## Calculated density of states near the Fermi level and lattice parameter c for crystals of the CdI2 type

The rows hold 10 crystals of the CdI2 type. Their density of states near the Fermi level and lattice parameter c are calculated values, obtained with PBE in the unnamed code. Unlike the other values, mean atomic mass is taken directly from the formula.

| crystal | DOS within 0.2 eV of the Fermi level (states/eV per atom) | mean atomic mass (u) | c (Å) |
|---|---|---|---|
| Pd2Rh | 2.00 | 105.25 | 6.7417 |
| TaW2 | 0.45 | 182.88 | 2.7934 |
| Li2F | 0.14 | 10.96 | 5.0693 |
| In2F | 0.31 | 82.88 | 6.8702 |
| PtBi2 | 0.63 | 204.35 | 5.5483 |
| Ti2O | 0.36 | 37.24 | 4.8038 |
| PtTe2 | 0.41 | 150.09 | 5.3928 |
| Ag2F | 0.13 | 78.25 | 5.7952 |
| PdTe2 | 0.50 | 120.54 | 5.2279 |
| BaSi2 | 0.33 | 64.50 | 5.3420 |

In this table the lattice parameter c neither rises nor falls with the mean atomic mass in any clear way.